### Results for crystals that contain strontium: maximum atomic spin moment and density of states near the Fermi level

This table holds calculated maximum atomic spin moment and density of states near the Fermi level for 12 crystals that contain strontium. The calculations used LDA and were run in GPAW. Before these calculations, all structures had been relaxed with PBEsol. Unlike the other columns, the mean atomic mass follows directly from the formula.

```
crystal     structure  max. spin moment of an atom (μB)  DOS within 0.2 eV of the Fermi level (states/eV per atom)  mean atomic mass (u)
Sr2FeWSe6       Fm-3m                              2.77                                                      0.819                  88.9
Sr2MnFeO6      P4/mmm                              2.66                                                      0.363                  38.2
Sr2FeMoSe6      Fm-3m                              2.63                                                      0.942                  80.1
Sr2VMnO6       P4/mmm                              2.59                                                      0.223                  37.7
Sr2CrFeSe6      Fm-3m                              2.56                                                      0.948                  75.7
SrMnSi         P4/nmm                              1.87                                                      0.788                  56.9
SrZrFe4Ge4       C2/m                              1.75                                                      0.684                  69.3
SrHfFe4Ge4       C2/m                              1.74                                                      0.711                  78.0
SrZrFe2O6      P4/mmm                              1.69                                                      0.566                  38.7
SrMn2P2         P-3m1                              1.50                                                      0.769                  51.9
SrScFe4Ge4       C2/m                              1.04                                                      1.058                  64.6
Sr2TiMoO6        I4/m                              0.00                                                      0.315                  41.5
```

Of all crystals listed, SrScFe4Ge4 has the highest density of states near the Fermi level (1.058 states/eV per atom) and Sr2VMnO6 the lowest (0.223 states/eV per atom). Where the density of states near the Fermi level is higher, the mean atomic mass is mostly higher too. The tendency does not hold for SrScFe4Ge4 and Sr2FeWSe6. Here SrScFe4Ge4 has the higher density of states near the Fermi level, 1.058 states/eV per atom against 0.819 states/eV per atom, but a lower mean atomic mass, 64.6 u against 88.9 u. The same happens for SrMnSi and SrZrFe4Ge4. Of the two, SrMnSi has the higher density of states near the Fermi level (0.788 states/eV per atom vs. 0.684 states/eV per atom). Its mean atomic mass is still lower (56.9 u vs. 69.3 u). The 4 crystals that contain oxygen have a mean density of states near the Fermi level of 0.367 states/eV per atom. The others have a mean of 0.840 states/eV per atom.